This table contains 9 crystals of 5 elements. Their effective hole masses were computed with TASK in GPAW 26.7.0. The crystal structures had previously been relaxed with r2SCAN. Unlike the other columns, the mean atomic mass is derived directly from the formula rather than calculated.

| crystal | structure | mean atomic mass (u) | hole mass (mₑ) |
|---|---|---|---|
| GaAuHg2Se3S | Cm | 117.11 | 0.2 |
| CdCuAgSnSe4 | I-4 | 89.80 | 0.2 |
| In2CdSnAs2P2 | Fmm2 | 84.07 | 0.2 |
| Cu4Hg2GeSnS8 | Amm2 | 68.95 | 0.3 |
| Mg3Zn2Cd5Se4S6 | P1 | 63.70 | 0.7 |
| Mg2ZnCd2Se2S3 | Cm | 59.29 | 0.8 |
| MgHfCdGeO6 | R3 | 48.38 | 1.9 |
| Mg7Zn2CdSe4S6 | P1 | 46.08 | 0.9 |
| ZrSi2Ge4SnO16 | Cm | 33.86 | 1.4 |

A mean effective hole mass of 1.2 mₑ is found for the 3 crystals that contain germanium. The others average 0.5 mₑ. Crystals with a larger effective hole mass tend to have a lower mean atomic mass. An exception is formed by MgHfCdGeO6 and Mg7Zn2CdSe4S6: MgHfCdGeO6 has the larger effective hole mass (1.9 mₑ against 0.9 mₑ), yet its mean atomic mass is higher (48.38 u against 46.08 u).